Calculated values: density of states near the Fermi level and c-axis phonon-limited resistivity at 300 K of crystals that contain gold

For 15 crystals that contain gold, the density of states near the Fermi level and c-axis phonon-limited resistivity at 300 K were computed with r2SCAN using the unnamed plane-wave code, and the results are given in the table.

```
crystal   structure  DOS within 0.2 eV of the Fermi level (states/eV per atom)  c-axis phonon-limited resistivity at 300 K (μΩ cm)
InAu5           R32                                                        0.3                                                9.76
YAu2         I4/mmm                                                        0.3                                                9.10
CsAu2        P6/mmm                                                        0.2                                              557.75
BaAu5        P6/mmm                                                        0.5                                               16.57
AuPdSn4      P4/mmm                                                        0.4                                               16.24
AuPt2        I4/mmm                                                        1.2                                               14.22
AuPdSn2       P-3m1                                                        0.3                                               16.72
NiAuSnSb       P3m1                                                        0.4                                               20.83
LuAu2        I4/mmm                                                        0.3                                                7.19
AuRhSn2       P-3m1                                                        0.4                                               24.50
NiAuPdSn       P3m1                                                        0.5                                               19.26
TiAu         P4/nmm                                                        0.5                                               32.80
AgAu3         P-3m1                                                        0.3                                                4.69
InAu2Sb       P-6m2                                                        0.3                                               21.45
KAu2         P6/mmm                                                        0.2                                              160.71
```

The c-axis phonon-limited resistivity at 300 K and the density of states near the Fermi level of these crystals show no evident connection. At 557.75 μΩ cm, CsAu2 has the highest c-axis phonon-limited resistivity at 300 K in the table, and AgAu3, at 4.69 μΩ cm, has the lowest.